This section reports change in volume per atom and maximum atomic spin moment of 21 vanadium-doped crystals that contain oxygen, computed with PBEsol in VASP.

| crystal | crystal structure | defect | change in volume (%) | max. spin moment of an atom (μB) |
|---|---|---|---|---|
| WPbO4 | P2_13 | V-doped, cell of 24 atoms | -3.88 | 0.3 |
| TiSiO4 | F-43m | V-doped, cell of 24 atoms | 3.23 | 0.7 |
| Li2NbCo3O8 | P6_3mc | V-doped, cell of 28 atoms | 1.67 | 1.0 |
| Sr2NiWO6 | I4/m | V-doped, cell of 40 atoms | -2.32 | 1.4 |
| Ba2HfTiO6 | Fm-3m | V-doped, cell of 40 atoms | -0.57 | 0.9 |
| Hf2SiGeO8 | I-4 | V-doped, cell of 24 atoms | -2.88 | 1.0 |
| Rb2MoO4 | C2/m | V-doped, cell of 28 atoms | -0.71 | 0.3 |
| HfSn3O8 | Pmmm | V-doped, cell of 24 atoms | -2.55 | 0.9 |
| Li2WO4 | spinel | V-doped, cell of 28 atoms | -1.92 | 0.2 |
| Zr3SiO8 | P-43m | V-doped, cell of 48 atoms | 0.60 | 0.9 |
| NaLiCrO4 | Cmcm | V-doped, cell of 28 atoms | 0.89 | 0.2 |
| Ba2ZrHfO6 | P4/mmm | V-doped, cell of 40 atoms | -1.71 | 0.9 |
| Ni3TeO6 | R3 | V-doped, cell of 40 atoms | -2.52 | 1.4 |
| KAlGeO4 | P31c | V-doped, cell of 42 atoms | 0.57 | 0.9 |
| BaTiB2O6 | R-3 | V-doped, cell of 40 atoms | -0.57 | 0.9 |
| SiGeO4 | Cmmm | V-doped, cell of 24 atoms | 2.79 | 1.0 |
| TiO2 | Pnnm | V-doped, −1.2% biaxial strain in the (100) plane, cell of 24 atoms | -0.49 | 0.8 |
| SrHf2PbO6 | I-42m | V-doped, cell of 40 atoms | -1.88 | 0.9 |
| Si2GeO6 | C2 | V-doped, cell of 36 atoms | 1.74 | 0.9 |
| BaSrCr2O6 | Fm-3m | V-doped, cell of 40 atoms | 0.42 | 1.8 |
| Ti2MnNiO6 | R3 | V-doped, cell of 40 atoms | -0.56 | 4.2 |

In these data the change in volume per atom is not a useful indicator of the maximum atomic spin moment.